The numbers below are calculated, not measured: minimum optical phonon frequency and volume per atom for 9 crystals that contain selenium, obtained with PET-MAD-S 1.6 in UPET.

```
crystal                 min. optical phonon at Γ (cm⁻¹)  volume per atom (Å³)
AlCuMo2Se8 (P2)                                  -118.2                  20.6
Zn2SeS (Pmn2_1)                                    68.4                  21.1
TeSe2 (P4_32_12)                                   23.5                  31.1
MgCd5Se3S3 (P3m1)                                  23.2                  26.6
ZnAu2GeTe2Se2 (P1)                                 33.8                  27.5
Cs2TiAg2Se4 (P4_2/mcm)                             27.1                  30.6
NaYTeSe (R3m)                                     105.2                  28.4
Sn2Pb3Te3Se2 (I4mm)                               -89.0                  32.1
MgCu2SeS2 (I-4m2)                                  84.3                  20.0
```

In this table I can't see any clear relation between volume per atom and minimum optical phonon frequency. The highest minimum optical phonon frequency in the table belongs to NaYTeSe (105.2 cm⁻¹). The lowest belongs to AlCuMo2Se8 (-118.2 cm⁻¹). A quick word on the table: negative phonon frequencies are really imaginary frequencies, written with a minus sign by convention. Any such mode means that the structure isn't stable in this form.